Computed work function and surface energy for films with (001) faces

Values for work function and surface energy of 14 films with (001) faces come from LDA calculations run in VASP.

```
crystal	crystal structure	film	work function (eV)	surface energy (J/m²)
ZrHf2C3(001)	Immm	14.6 Å	3.9	4.1
RhRu2(001)	C2/c	4.2 Å	5.4	2.9
RuSi(001)	P2_13	9.3 Å	4.9	2.5
W2MoSi6(001)	C222	6.6 Å	4.6	2.4
Co2SiGe(001)	P2_1	17.8 Å	4.8	2.4
TiSi2(001)	Fddd	8.4 Å	4.0	2.2
Cu(001)	fcc	8.9 Å	4.8	2.0
MnGe(001)	P2_13	4.6 Å	4.7	1.9
TiN(001)	rock salt	6.3 Å	3.2	1.7
VO2(001)	rutile	8.2 Å	5.0	1.5
LaSi(001)	Pnma	5.9 Å	3.1	1.2
Ni2SiGe(001)	P2_1	9.1 Å	4.8	1.0
InAu3(001)	Pmmn	10.2 Å	5.0	0.9
CuS(001)	Cmcm	13.2 Å	4.0	0.8
```

There is no clear relation between the surface energy and the work function in this table. At 4.1 J/m², the surface energy of ZrHf2C3(001) is the highest here. The surface energy of CuS(001), 0.8 J/m², is the lowest.